Calculated maximum atomic spin moment and density of states near the Fermi level for films with (111) faces

The following table gives the maximum atomic spin moment and density of states near the Fermi level for 15 films with (111) faces. The values are results of r2SCAN calculations run in the unnamed code. All calculations used structures that had previously been relaxed with PBEsol.

```
crystal         crystal structure                    film  max. spin moment of an atom (μB)  DOS within 0.2 eV of the Fermi level (states/eV per atom)
MnBe3(111)             Cu3Au type                   7.4 Å                              2.16                                                        0.4
Fe3Pt(111)             Cu3Au type                   6.4 Å                              3.12                                                        1.0
CuRu3(111)             Cu3Au type                   8.6 Å                              0.84                                                        1.0
Ni3Cu(111)             Cu3Au type                   4.0 Å                              0.82                                                        0.9
CoNi6Cu(111)                    –  8 Å, Co at the surface                              2.09                                                        0.9
Ti2Co3Pt3(111)                  –  8 Å, Pt at the surface                              1.35                                                        0.7
Ti2Co3Rh3(111)                  –  8 Å, Rh at the surface                              1.44                                                        0.8
Fe6AuPt(111)                    –  8 Å, Au at the surface                              3.10                                                        1.0
FeNi3(111)             Cu3Au type                   8.1 Å                              3.19                                                        0.5
Fe2Ni3Pt3(111)                  –  8 Å, Pt at the surface                              3.20                                                        0.5
Ni6CuAg(111)                    –  8 Å, Ag at the surface                              0.70                                                        1.0
Ni6CuPt(111)                    –  8 Å, Pt at the surface                              0.80                                                        0.9
Rb2OsBr6(111)               Fm-3m                   6.0 Å                              1.25                                                        0.5
Fe6NiPt(111)                    –  8 Å, Ni at the surface                              3.14                                                        1.1
MnPt3(111)             Cu3Au type                   6.7 Å                              4.24                                                        0.8
```

Within this set, the maximum atomic spin moment shows no evident dependence on the density of states near the Fermi level. A comparison of group means shows that the 5 crystals that contain iron average 3.15 μB in maximum atomic spin moment, and the others 1.57 μB.